**Sheets that contain germanium, minimum direct gap and electron affinity**

We ran rev-vdW-DF2 calculations in VASP for 14 sheets that contain germanium. The table gives the resulting minimum direct gap and electron affinity for each of them.

```
crystal                     form  minimum direct gap (eV)  electron affinity (eV)
TlGeF3                  2 layers                     3.54                   2.623
GePbO2              single layer                     2.75                   2.465
GeO                     2 layers                     1.57                   3.718
GeAs                single layer                     1.44                   3.987
GeSnPCl             single layer                     1.39                   4.631
Ge4Se3S             single layer                     1.25                   3.494
GeSnPI              single layer                     1.11                   4.319
Ge3SnSe4                2 layers                     1.09                   3.924
GePbPBr                 2 layers                     0.97                   4.799
GeH                     2 layers                     0.90                   4.161
Sc2Ge2Se5               2 layers                     0.85                   5.098
GeSnTe2             single layer                     0.76                   3.972
Ge2Sb2S5   turned 180°, S over S                     0.70                   5.065
GeBiSbTe4               2 layers                     0.49                   4.388
```

TlGeF3 has the largest minimum direct gap of all entries (3.54 eV), while GeBiSbTe4 has the smallest (0.49 eV). Crystals with a larger electron affinity mostly have a smaller minimum direct gap. GeSnPCl and GeSnTe2 go against this tendency. With an electron affinity of 4.631 eV, GeSnPCl is above GeSnTe2 (3.972 eV), while the minimum direct gap of GeSnPCl, 1.39 eV, is larger than that of GeSnTe2, 0.76 eV.